Collected here are 12 films that contain nitrogen together with their ionisation energy, surface energy, band gap and electron affinity, as calculated in VASP 6.6.1 with PBEsol.

<table>
<tr><th>crystal</th><th>crystal structure</th><th>film</th><th>ionisation energy (eV)</th><th>surface energy (J/m²)</th><th>band gap (eV)</th><th>electron affinity (eV)</th></tr>
<tr><td>BN(110)</td><td>zinc blende</td><td>7.7 Å</td><td>6.621</td><td>3.2</td><td>2.4</td><td>4.3</td></tr>
<tr><td>ScAlN2(010)</td><td>Cm</td><td>15.4 Å</td><td>3.966</td><td>1.7</td><td>1.9</td><td>2.1</td></tr>
<tr><td>Y2AlGaN4(010)</td><td>Cm</td><td>7.0 Å</td><td>3.692</td><td>0.9</td><td>1.6</td><td>2.1</td></tr>
<tr><td>Ca2VN3(001)</td><td>C2/c</td><td>11.5 Å</td><td>4.520</td><td>1.1</td><td>1.6</td><td>2.9</td></tr>
<tr><td>GaBSbN(11-20)</td><td>R3m</td><td>3.5 Å</td><td>4.904</td><td>0.3</td><td>1.4</td><td>3.5</td></tr>
<tr><td>ZnSiN2(11-20)</td><td>R-3m</td><td>8.5 Å</td><td>5.338</td><td>2.0</td><td>1.3</td><td>4.0</td></tr>
<tr><td>ScGa2InN4(11-20)</td><td>P3m1</td><td>8.4 Å</td><td>4.938</td><td>1.4</td><td>1.3</td><td>3.6</td></tr>
<tr><td>InAlN2(110)</td><td>I-42d</td><td>8.3 Å</td><td>5.300</td><td>1.9</td><td>0.9</td><td>4.4</td></tr>
<tr><td>AlGaIn4N6(010)</td><td>Cm</td><td>10.2 Å</td><td>5.268</td><td>1.6</td><td>0.7</td><td>4.5</td></tr>
<tr><td>Sc4AlN5(110)</td><td>I4/m</td><td>14.7 Å</td><td>3.508</td><td>2.2</td><td>0.5</td><td>3.1</td></tr>
<tr><td>Y2Sc3N5(010)</td><td>Immm</td><td>4.7 Å</td><td>3.104</td><td>1.1</td><td>0.4</td><td>2.7</td></tr>
<tr><td>YN(001)</td><td>rock salt</td><td>9.7 Å</td><td>3.224</td><td>1.1</td><td>0.1</td><td>3.1</td></tr>
</table>

Among the crystals, 3 contain indium. Their electron affinity averages 4.2 eV, while that of the others averages 3.1 eV. Crystals with a larger electron affinity tend to have a higher ionisation energy as well. Not every pair fits, however. Compared with ScAlN2(010), YN(001) has the larger electron affinity, 3.1 eV against 2.1 eV, and still its ionisation energy of 3.224 eV is lower than the 3.966 eV of ScAlN2(010).